### Crystals of two elements: elastic constant C12, density and volume per atom

Calculations with PBEsol in GPAW 26.7.0 gave the elastic constant C12, density and volume per atom of 14 crystals of two elements, which are listed in the table. The column of mean atomic mass was derived from the chemical formula alone and was not calculated.

| crystal | structure | C12 (GPa) | density (g/cm³) | mean atomic mass (u) | volume per atom (Å³) |
|---|---|---|---|---|---|
| HgSe2 | Pa-3 | 54.88 | 7.892 | 120 | 25.1 |
| Cr3Sn | Pm-3n | 140.93 | 8.605 | 69 | 13.3 |
| HgSe | zinc blende | 46.67 | 7.987 | 140 | 29.0 |
| Ga2Au | antifluorite | 80.17 | 9.803 | 112 | 19.0 |
| Pt3Pb | Cu3Au type | 178.02 | 19.566 | 198 | 16.8 |
| Ag3Sb | Cu3Au type | 86.38 | 9.989 | 111 | 18.5 |
| ZnPt | P4/mmm | 114.27 | 15.484 | 130 | 14.0 |
| HfRu | CsCl type | 123.05 | 14.031 | 140 | 16.5 |
| Cs3Bi | Fm-3m | 9.43 | 5.201 | 152 | 48.5 |
| CoCu | WC type | 188.51 | 9.237 | 61 | 11.0 |
| KH | rock salt | 6.17 | 1.540 | 20 | 21.6 |
| LiZn | Fd-3m | 39.56 | 4.290 | 36 | 14.0 |
| Ta2C | CdI2 type | 168.00 | 15.173 | 125 | 13.6 |
| Li2Ag | P6/mmm | 27.03 | 4.272 | 41 | 15.8 |

CoCu came out with the highest elastic constant C12 (188.51 GPa), while KH had the lowest (6.17 GPa). A higher density tended to go with a higher elastic constant C12 in this table.

ZnPt and CoCu did not fit this. The density of ZnPt was higher (15.484 g/cm³ against 9.237 g/cm³), but its elastic constant C12, 114.27 GPa, was lower than the 188.51 GPa of CoCu. Ag3Sb compared with Cr3Sn is an exception too. Although the density of Ag3Sb is higher (9.989 g/cm³ against 8.605 g/cm³), its elastic constant C12 is lower: 86.38 GPa against 140.93 GPa.